The table below lists the calculated distance to the site's neighbours, gap between filled and empty levels and change in volume per atom of 7 sulfur-doped crystals, obtained with LDA in SIESTA 5.4.2.

```
crystal,crystal structure,defect,mean distance to neighbours (Å),gap between filled and empty levels (eV),change in volume (%)
MgWO4,P2/c,"S-doped, cell of 24 atoms",2.151,2.073,5.768
Ga4As3P,P-43m,"S-doped, cell of 32 atoms",2.466,0.000,1.294
Al3InAs4,P-43m,"S-doped, cell of 32 atoms",2.495,0.000,-0.652
SrF2,fluorite,"S-doped, cell of 24 atoms",2.662,0.000,5.784
GeSb2Se4,R3m,"S-doped, cell of 28 atoms",2.913,0.209,-0.733
Sn2TeSe,R-3m,"S-doped, cell of 28 atoms",2.915,0.035,-0.786
Sn3Te2Se,P-3m1,"S-doped, cell of 24 atoms",2.928,0.184,-0.729
```

As a rule, though not without exceptions, a larger distance to the site's neighbours goes with a smaller change in volume per atom in this table. Compare S-doped SrF2 with S-doped Ga4As3P. With 2.662 Å against 2.466 Å, S-doped SrF2 has the larger distance to the site's neighbours, and still its change in volume per atom is larger: 5.784 % against 1.294 %. The 3 crystals that contain selenium have a mean distance to the site's neighbours of 2.919 Å. The others average 2.444 Å.